# Table of densities: crystals of space group Cm that contain tin

The table gives densities for 11 crystals of space group Cm that contain tin, calculated with MACE-MPA-0 in MACE. Mean atomic mass is not a calculated result. It follows from the formula.

```json
[
  {"crystal": "Zn2SnTe2Se", "mean atomic mass (u)": 97.27, "density (g/cm³)": 5.15},
  {"crystal": "Ge2SnSe3", "mean atomic mass (u)": 83.48, "density (g/cm³)": 5.50},
  {"crystal": "SiSn", "mean atomic mass (u)": 73.40, "density (g/cm³)": 4.48},
  {"crystal": "CdCu2SnSeS3", "mean atomic mass (u)": 66.67, "density (g/cm³)": 4.89},
  {"crystal": "Ga2Cd3SnO8", "mean atomic mass (u)": 51.67, "density (g/cm³)": 6.42},
  {"crystal": "SiGe2SnS5", "mean atomic mass (u)": 50.26, "density (g/cm³)": 3.72},
  {"crystal": "Si7Ge2Sn", "mean atomic mass (u)": 46.06, "density (g/cm³)": 3.43},
  {"crystal": "HfSiGeSnO8", "mean atomic mass (u)": 43.83, "density (g/cm³)": 6.09},
  {"crystal": "MgZn6SnO8", "mean atomic mass (u)": 41.46, "density (g/cm³)": 5.25},
  {"crystal": "Si7Ge3SnC5", "mean atomic mass (u)": 37.08, "density (g/cm³)": 4.16},
  {"crystal": "ZrSi4Ge2SnO16", "mean atomic mass (u)": 30.15, "density (g/cm³)": 5.22}
]
```

The density and the mean atomic mass show no obvious connection here. The 4 crystals that contain oxygen have a mean density of 5.75 g/cm³. The others average 4.48 g/cm³. Of the crystals listed, Ga2Cd3SnO8 has the highest density (6.42 g/cm³). The lowest belongs to Si7Ge2Sn (3.43 g/cm³).